Below are the calculated maximum shift of a host atom and outward shift of the neighbours of 8 arsenic vacancies in crystals that contain arsenic. All values were obtained with PBEsol in GPAW.

| crystal | crystal structure | defect | max. shift of a host atom (Å) | mean outward shift of neighbours (Å) |
|---|---|---|---|---|
| BaCu4As2 | R-3m | As vacancy, cell of 27 atoms | 1.271 | -0.143 |
| Al5InAs6 | Cm | As vacancy (site 6 of 6), cell of 23 atoms | 0.953 | -0.092 |
| AlIn2As3 | P3m1 | As vacancy (next to 3 Al and 1 In), cell of 23 atoms | 0.911 | -0.169 |
| Al5Ga3Sb4As4 | P3m1 | As vacancy (site 3 of 4), cell of 47 atoms | 0.563 | -0.263 |
| AlGa5As6 | Pm | As vacancy (site 4 of 6), cell of 23 atoms | 0.552 | -0.161 |
| Al2In4SbAs5 | Cm | As vacancy (site 4 of 5), cell of 35 atoms | 0.491 | -0.249 |
| Al2Ga3As5 | R3m | As vacancy (site 1 of 5), cell of 29 atoms | 0.400 | -0.295 |
| B2SbAs | P-4m2 | As vacancy, cell of 31 atoms | 0.222 | 0.213 |

In these data, the maximum shift of a host atom gives no clear indication of the outward shift of the neighbours. The mean maximum shift of a host atom is 0.425 Å among the 3 crystals that contain antimony and 0.817 Å among the others. At 1.271 Å, the maximum shift of a host atom of the As vacancy in BaCu4As2 is the largest in the set. That of the As vacancy in B2SbAs, 0.222 Å, is the smallest.